## Survey of crystals of space group Im-3m with respect to degree of spin polarisation near the Fermi level, maximum atomic spin moment and density of states near the Fermi level

The table below lists the degree of spin polarisation near the Fermi level, maximum atomic spin moment and density of states near the Fermi level of 9 crystals of space group Im-3m, calculated with PBE in FLEUR. The geometries were taken from an earlier relaxation carried out with PBEsol. The mean atomic mass is obtained from the composition and does not depend on the calculations.

```json
[
  {"crystal": "Mn3AlPt4", "mean atomic mass (u)": 121.51, "degree of spin polarisation (%)": 34.36, "max. spin moment of an atom (μB)": 3.7, "DOS within 0.2 eV of the Fermi level (states/eV per atom)": 0.561},
  {"crystal": "Mn3AlCo4", "mean atomic mass (u)": 53.44, "degree of spin polarisation (%)": 86.87, "max. spin moment of an atom (μB)": 2.6, "DOS within 0.2 eV of the Fermi level (states/eV per atom)": 0.565},
  {"crystal": "Mn3AlIr4", "mean atomic mass (u)": 120.08, "degree of spin polarisation (%)": 90.61, "max. spin moment of an atom (μB)": 3.3, "DOS within 0.2 eV of the Fermi level (states/eV per atom)": 0.644},
  {"crystal": "FeMo7", "mean atomic mass (u)": 90.94, "degree of spin polarisation (%)": 15.11, "max. spin moment of an atom (μB)": 2.1, "DOS within 0.2 eV of the Fermi level (states/eV per atom)": 0.675},
  {"crystal": "Mn3AlNi4", "mean atomic mass (u)": 53.32, "degree of spin polarisation (%)": 45.83, "max. spin moment of an atom (μB)": 3.4, "DOS within 0.2 eV of the Fermi level (states/eV per atom)": 0.783},
  {"crystal": "Fe7Co", "mean atomic mass (u)": 56.23, "degree of spin polarisation (%)": 31.34, "max. spin moment of an atom (μB)": 2.4, "DOS within 0.2 eV of the Fermi level (states/eV per atom)": 0.847},
  {"crystal": "Ti3Ru5", "mean atomic mass (u)": 81.12, "degree of spin polarisation (%)": 17.03, "max. spin moment of an atom (μB)": 0.9, "DOS within 0.2 eV of the Fermi level (states/eV per atom)": 0.895},
  {"crystal": "Fe7Ru", "mean atomic mass (u)": 61.50, "degree of spin polarisation (%)": 42.03, "max. spin moment of an atom (μB)": 2.4, "DOS within 0.2 eV of the Fermi level (states/eV per atom)": 1.010},
  {"crystal": "Cu3Ru5", "mean atomic mass (u)": 87.00, "degree of spin polarisation (%)": 49.13, "max. spin moment of an atom (μB)": 1.2, "DOS within 0.2 eV of the Fermi level (states/eV per atom)": 1.410}
]
```

There is a general tendency for the maximum atomic spin moment to be smaller in crystals with a higher density of states near the Fermi level. Not every pair follows the trend, however. Mn3AlNi4 has a higher density of states near the Fermi level than Mn3AlCo4, with 0.783 states/eV per atom compared with 0.565 states/eV per atom, but its maximum atomic spin moment of 3.4 μB is larger than the 2.6 μB of Mn3AlCo4. Among the crystals in the table, 3 contain ruthenium. Their mean density of states near the Fermi level is 1.105 states/eV per atom, while that of the rest is 0.679 states/eV per atom.